Crystals of two elements: computed c-axis Drude plasma energy, bulk modulus, Young's modulus and c-axis product of resistivity and mean free path

We calculated c-axis Drude plasma energy, bulk modulus, Young's modulus and c-axis product of resistivity and mean free path for 10 crystals of two elements with PBEsol in VASP, and the results are collected in the table below.

```
crystal	structure	c-axis Drude plasma energy (eV)	bulk modulus (GPa)	Young's modulus (GPa)	c-axis product of resistivity and mean free path (×10⁻¹⁶ Ω m²)
PtIr	P4/mmm	9.1	338	370.92	3.56
CuIr3	P-6m2	5.1	316	355.51	6.57
Pd5Mo	P-62m	3.1	230	179.36	12.90
NiCu	P4/mmm	5.3	200	190.00	8.94
FePd	P4/mmm	6.3	197	236.03	9.19
CoCu	WC type	5.7	192	193.85	8.65
MnPt	P4/mmm	7.1	176	198.15	6.58
Al3W2	I4/mmm	4.0	163	172.24	14.36
ScS	NiAs type	4.6	109	168.00	9.85
AlAg	NiAs type	6.9	105	83.55	11.10
```

In most cases a higher Young's modulus goes along with a higher bulk modulus. Compare MnPt with Pd5Mo: MnPt has the higher Young's modulus, 198.15 GPa against 179.36 GPa, and still its bulk modulus is lower, 176 GPa against 230 GPa.